Mean nearest-neighbour distance and elastic constant C12 of crystals that contain gold

This table holds calculated mean nearest-neighbour distance and elastic constant C12 of 8 crystals that contain gold. Method: MACE-MPA-0, program: MACE 0.3.16.

| crystal | structure | mean nearest-neighbour distance (Å) | C12 (GPa) |
|---|---|---|---|
| Th2AlAu3 | P-6m2 | 2.91 | 107 |
| In2AuSn | P-6m2 | 2.99 | 40 |
| AlAuS2 | P-3m1 | 2.53 | 74 |
| Cs2AuBiI6 | P4/mmm | 3.26 | 11 |
| AuSn3 | Cu3Au type | 3.28 | 64 |
| Ca2AlAuO4 | P4/mmm | 2.16 | 169 |
| MnAu | CsCl type | 2.79 | 112 |
| Be4InAu3 | R3 | 2.43 | 116 |

The elastic constant C12 and the mean nearest-neighbour distance tend to move in opposite directions: a higher elastic constant C12 mostly comes with a smaller mean nearest-neighbour distance. The trend fails for Th2AlAu3 against AlAuS2. Elastic constant C12: 107 GPa and 74 GPa. Mean nearest-neighbour distance: 2.91 Å and 2.53 Å. So Th2AlAu3 has the higher elastic constant C12, yet its mean nearest-neighbour distance is larger. The 3 crystals that contain aluminium have a mean elastic constant C12 of 117 GPa, the others one of 69 GPa.